For each of 8 crystals of space group P-3m1 that contain platinum, the Grüneisen parameter and density were calculated with PBEsol in VASP and entered in the table below.

```
crystal   Grüneisen parameter at 300 K  density (g/cm³)
Sc3AuPt2                          2.49           11.195
Cu3Pt2                            1.52           13.036
AgPt                              2.53           16.073
Sc3Au2Pt                          2.50           10.910
K2PtC2                            1.21            4.213
CuPtSb2                           1.98           10.505
Cs2PtC2                           1.36            5.707
Rb2PtC2                           1.26            5.035
```

The largest Grüneisen parameter belongs to AgPt (2.53) and the smallest to K2PtC2 (1.21). On the whole, the density is higher where the Grüneisen parameter is larger. Sc3Au2Pt and Cu3Pt2 do not fit the pattern. With 2.50, Sc3Au2Pt has a larger Grüneisen parameter than Cu3Pt2 with 1.52, yet the density of Sc3Au2Pt (10.910 g/cm³) is lower than that of Cu3Pt2 (13.036 g/cm³). For AgPt and Sc3Au2Pt the Grüneisen parameter is nearly equal (2.53, 2.50), while the density differs markedly (16.073 g/cm³, 10.910 g/cm³).